For 7 crystals with the rock-salt structure, density and volume per atom were calculated with PBEsol+D3(BJ) using VASP. The results are tabulated below. Unlike the other columns, the mean atomic mass comes from the formula alone.

```
crystal  mean atomic mass (u)  density (g/cm³)  volume per atom (Å³)
CdS                     72.23              6.3                 19.13
TiC                     29.94              5.2                  9.65
NbSi                    60.50              6.3                 16.01
AgCl                    71.66              6.1                 19.38
AlN                     20.49              4.2                  8.09
ZrB                     51.02              6.0                 14.01
FeO                     35.92              6.3                  9.45
```

Of the crystals listed, AgCl has the largest volume per atom (19.38 Å³) and AlN the smallest volume per atom (8.09 Å³). A larger volume per atom generally goes with a higher mean atomic mass in this set. Against this tendency, TiC has a larger volume per atom than FeO (9.65 Å³ against 9.45 Å³) and still a lower mean atomic mass (29.94 u against 35.92 u).